Here are distance to the site's neighbours and change in volume per atom for 6 point defects in crystals that contain nitrogen. All values come from AM05 calculations run in Quantum ESPRESSO.

```
crystal    crystal structure                     defect  mean distance to neighbours (Å)  change in volume (%)
Nb4N5                   I4/m                      20% P                           2.3989                 11.00
ScAlIn2N4              P-42m                     25% Cd                           2.2147                  0.51
AlN                 wurtzite                      25% O                           1.9935                  3.22
AlGa5N6                 P31m                    16.7% C                           1.9629                  2.08
Zr6CN5                 P-3m1                      20% S                           2.6444                  7.44
Ba2H3NO6               P-62m  Y-doped, cell of 24 atoms                           2.5983                −10.30
```

Of all crystals in the table, Zr6CN5 with 20% S has the largest distance to the site's neighbours (2.6444 Å) and AlGa5N6 with 16.7% C the smallest distance to the site's neighbours (1.9629 Å). Knowing the change in volume per atom here doesn't tell you much about the distance to the site's neighbours.